This table holds ionisation energy, minimum direct gap and surface energy for 6 films with (001) faces. The values come from PBEsol calculations run in CP2K.

```
crystal	crystal structure	film	ionisation energy (eV)	minimum direct gap (eV)	surface energy (J/m²)
NaF(001)	rock salt	4.7 Å	6.762	5.65	0.32
NaZnF3(001)	Pnma	8.1 Å	7.232	3.62	0.49
LaNbO4(001)	I4_1/a	5.9 Å	6.801	4.12	0.73
ScTaO4(001)	P2/c	7.7 Å	6.626	3.01	1.55
SnO2(001)	Pa-3	10.3 Å	7.425	0.41	1.59
ZrTiO4(001)	P2_1	10.2 Å	3.986	2.65	2.59
```

ZrTiO4(001) tops the table in surface energy with 2.59 J/m², while NaF(001) comes last with 0.32 J/m². Crystals with a larger minimum direct gap mostly have a lower surface energy. Compare LaNbO4(001) with NaZnF3(001). With 4.12 eV, LaNbO4(001) has a larger minimum direct gap than NaZnF3(001) (3.62 eV), and still its surface energy of 0.73 J/m² is higher than that of NaZnF3(001), which is 0.49 J/m².